We calculated the Fermi velocity and density of states near the Fermi level of 19 crystals that contain silicon with LDA, using Elk, and the results are given below. Structural relaxation had been done separately, with r2SCAN. The mean atomic mass was derived from the formula rather than computed.

```
crystal,mean Fermi velocity (×10⁵ m/s),DOS within 0.2 eV of the Fermi level (states/eV per atom),mean atomic mass (u)
WSiGe (I4mm),4.793,0.2,94.9
CdSiN2 (R-3m),2.402,0.2,42.1
HfSi (Cmcm),5.323,0.3,103.3
SiC (WC type),10.720,0.3,20.0
ZrSi (Cmcm),4.844,0.3,59.7
NbSi2 (I4/mmm),6.685,0.3,49.7
MoSiC2 (P3m1),3.390,0.3,37.0
CoSi2 (fluorite),7.582,0.3,38.4
SiGe (NiAs type),11.088,0.4,50.4
WSi2 (P6/mmm),8.277,0.4,80.0
HfTaSi2 (P4/mmm),4.730,0.5,103.9
ZrTaSi2 (P4/mmm),4.362,0.6,82.1
ZrWSi2 (Pmmm),5.501,0.6,82.8
TiTaSi2 (P4/mmm),3.952,0.6,71.2
TaNbSi2 (P4/mmm),5.374,0.7,82.5
TiVSi2 (Cmmm),3.237,0.7,38.7
TaNbSi2 (R-3m),4.909,0.7,82.5
CrMoSiC (R3m),3.030,0.9,47.0
NbMoSiC (R3m),3.475,0.9,57.2
```

No clear relation between density of states near the Fermi level and Fermi velocity showed up in this table. For Fermi velocity, the extremes were SiGe at 11.088 ×10⁵ m/s and CdSiN2 at 2.402 ×10⁵ m/s.